## Calculated volume per atom and minimum direct gap of crystals of two elements

Calculated values of volume per atom and minimum direct gap are reported here for 9 crystals of two elements. All calculations used LDA as implemented in CP2K 2026.2.

| crystal | structure | volume per atom (Å³) | minimum direct gap (eV) |
|---|---|---|---|
| SiH | P-3m1 | 15.1 | 2.114 |
| Si3Ge | C2/m | 20.1 | 0.808 |
| Cs2Te | P6_3/mmc | 44.2 | 1.826 |
| TiO2 | P6_422 | 19.1 | 3.516 |
| BAs | zinc blende | 13.2 | 3.388 |
| GaS | P6_3mc | 20.6 | 1.541 |
| TiO2 | P2_1/c | 9.3 | 2.198 |
| SiO2 | P6_422 | 13.4 | 7.123 |
| ZnSe | zinc blende | 21.8 | 1.213 |

A larger volume per atom mostly goes with a smaller minimum direct gap in this table. Compared with Si3Ge, Cs2Te has a larger volume per atom (44.2 Å³ against 20.1 Å³) but a larger minimum direct gap (1.826 eV against 0.808 eV), contrary to the tendency. Of all entries, Cs2Te shows the largest volume per atom (44.2 Å³) and TiO2 (P2_1/c) the smallest (9.3 Å³).